This table gives calculated values of surface energy and mean nearest-neighbour distance for 14 films that contain iridium. The calculations were done with PET-MAD-S 1.6 in UPET 0.3.1.

```
crystal,crystal structure,film,surface energy (J/m²),mean nearest-neighbour distance (Å)
IrO2(001),rutile,4.7 Å,3.10,1.910
AlIr(110),CsCl type,10.6 Å,2.21,2.547
PtIr3(0001),P6_3/mmc,9.0 Å,2.19,2.681
IrWO4(100),Cmmm,6.6 Å,1.85,1.916
Al4CuIr(100),I422,6.0 Å,1.77,2.446
Al2CuIr(110),P4/mmm,10.5 Å,1.66,2.535
PdIrGe(100),P4/nmm,7.8 Å,1.57,2.428
PtIrGe2(100),Pmn2_1,9.1 Å,1.53,2.444
BaIr2B2(101),I4/mmm,7.4 Å,1.41,2.213
LaIrSi3(100),I4mm,8.6 Å,1.29,2.522
IrMoO5(010),Amm2,5.9 Å,0.98,1.875
IrTe2(10-10),CdI2 type,10.2 Å,0.73,2.609
IrS2(001),Pa-3,5.7 Å,0.65,2.300
Rb4AuIrC4(11-20),P-3m1,8.3 Å,0.37,2.096
```

The highest surface energy in this table is that of IrO2(001), 3.10 J/m², while the lowest is that of Rb4AuIrC4(11-20), 0.37 J/m². If you compare the surface energy with the mean nearest-neighbour distance, you will not find any clear pattern here.